### Crystals of space group P3m1: calculated minimum direct gaps

Using GPAW at the HSE06@PBE level, we calculated the minimum direct gaps of 13 crystals of space group P3m1. The results are tabulated below. All structures were first relaxed with PBEsol and then used unchanged in the calculations. Unlike the other columns, the mean atomic mass requires no calculation, as it is fixed by the formula.

```
crystal,minimum direct gap (eV),mean atomic mass (u)
YAlO3,4.8,32.78
Si7GeC8,4.4,22.83
Y4AlInN6,2.3,48.46
Mg3HgSeS3,2.3,56.08
ZnBeCdSe3,2.1,70.62
Y3GaN4,2.0,49.06
MgZn4Cd3O8,1.9,46.94
Zn6CdHgS8,1.8,60.11
Cd5HgS6,1.6,79.58
MgHgSe2,1.1,95.71
Zn5CdTe5S,1.0,92.45
AlGa4InAs6,1.0,72.52
Mg3Sn3SeS5,0.8,55.69
```

The minimum direct gap and the mean atomic mass broadly move in opposite directions: crystals with a larger minimum direct gap mostly show a lower mean atomic mass. For Cd5HgS6 and Mg3Sn3SeS5 the pattern is reversed: Cd5HgS6 has the larger minimum direct gap (1.6 eV vs 0.8 eV) but the higher mean atomic mass (79.58 u vs 55.69 u). Averaged over the 3 crystals that contain yttrium, the minimum direct gap is 3.0 eV. The remaining crystals average 1.8 eV.